Table: mean nearest-neighbour distance, formation energy and density for crystals that contain tellurium

Here we have 6 crystals that contain tellurium. For each one the table gives the mean nearest-neighbour distance, formation energy and density. These are calculated values, from r2SCAN+D3(BJ) runs in GPAW.

| crystal | mean nearest-neighbour distance (Å) | formation energy (eV/atom) | density (g/cm³) |
|---|---|---|---|
| CdMoTeO6 (P-42_1m) | 1.852 | −1.6952 | 5.782 |
| ReWTe2S2 (P-6m2) | 2.551 | −0.2381 | 8.886 |
| MoTeSe (P-3m1) | 2.595 | −0.5154 | 7.347 |
| AlGaIn2Te4 (P3m1) | 2.689 | −0.4310 | 5.243 |
| TiTe2 (P6_3/mmc) | 2.782 | −0.7191 | 6.075 |
| TiTe2 (Pa-3) | 2.855 | −0.6029 | 6.232 |

Start with the extremes. TiTe2 (Pa-3) has the largest mean nearest-neighbour distance in the table, at 2.855 Å. CdMoTeO6 has the smallest, at 1.852 Å. Look at the density and mean nearest-neighbour distance columns side by side. No clear trend appears in this set.